# The distance to the site's neighbours and change in volume per atom of point defects in crystals that contain cobalt

The table below lists the distance to the site's neighbours and change in volume per atom of 14 point defects in crystals that contain cobalt, all calculated with PET-OMat-S in UPET 0.3.1.

| crystal | crystal structure | defect | mean distance to neighbours (Å) | change in volume (%) |
|---|---|---|---|---|
| CoPtO2 | R-3m | 25% N | 1.91 | −0.418 |
| LiMnCoO4 | Imma | Fe-doped, cell of 28 atoms | 2.01 | 1.081 |
| CoMo3B3 | Cmcm | Mn-doped, cell of 42 atoms | 2.09 | 0.247 |
| Li4Co3OF8 | Cm | Fe-doped, cell of 48 atoms | 2.12 | 0.489 |
| Co3NiSi8 | Pm-3m | Mn-doped, cell of 24 atoms | 2.33 | 0.983 |
| MnCo7 | R-3m | Cu-doped, cell of 32 atoms | 2.46 | 0.277 |
| Fe2CoNi | P4/mmm | 16.7% Mn | 2.47 | −1.513 |
| Fe8Co3Ni | Pm-3m | In-doped, cell of 24 atoms | 2.49 | 2.000 |
| FeCo2Ni | P4/mmm | 12.5% Cu | 2.51 | 0.097 |
| MnCo2Sn | Heusler | 12.5% Ga | 2.51 | −1.634 |
| Co | hcp | Ti-doped, cell of 36 atoms | 2.53 | 0.960 |
| Fe2CoNi2 | I4/mmm | Ag-doped, cell of 25 atoms | 2.60 | 2.675 |
| Ti2Co3Rh3 | P-4m2 | 8.33% Ni | 2.61 | 0.038 |
| Al4CoNi3 | P4/mmm | 16.7% Pt, +1.5% biaxial strain in the (001) plane | 2.72 | 2.562 |

Ag-doped Fe2CoNi2 has the largest change in volume per atom in the table, 2.675 %, and MnCo2Sn with 12.5% Ga the smallest change in volume per atom, −1.634 %. Knowing the change in volume per atom of a crystal in this table tells one little about its distance to the site's neighbours.